Crystals that contain sulfur: densities

This table holds calculated values of the densities for 14 crystals that contain sulfur, obtained with SevenNet-0 in SevenNet. We take the mean atomic mass directly from the formula rather than from the calculations.

```
crystal	structure	density (g/cm³)	mean atomic mass (u)
K2Al2SO3	R-3m	2.193	27
NaCrTeS4	P2/m	3.325	47
Mg4As2S	P3m1	2.393	40
Zn6SeS5	P3m1	4.205	53
Be3HgS4	P3m1	4.345	44
CaSnS3	P4mm	3.202	51
CdSnS3	R32	4.748	65
ZnCd2HgS4	Pm	5.163	77
Ta3NbS10	Pmm2	4.995	68
MgZn3Se2S2	Amm2	4.059	55
Zn4CdS5	R3m	4.156	53
CdPb5S6	C2/m	7.110	112
Zr3TiS8	Amm2	4.009	48
GeSnS2O2	Cmmm	4.900	48
```

The density and the mean atomic mass largely go together: a higher density usually comes with a higher mean atomic mass. GeSnS2O2 and MgZn3Se2S2 go against this tendency: GeSnS2O2 has the higher density (4.900 g/cm³ against 4.059 g/cm³), yet its mean atomic mass is lower (48 u against 55 u). Although the atoms of MgZn3Se2S2 are heavier than those of GeSnS2O2, MgZn3Se2S2 has the lower density. The volume per atom explains this: 22.631 Å³ for MgZn3Se2S2 against 16.237 Å³ for GeSnS2O2. The density ranges from 2.193 g/cm³ for K2Al2SO3 to 7.110 g/cm³ for CdPb5S6.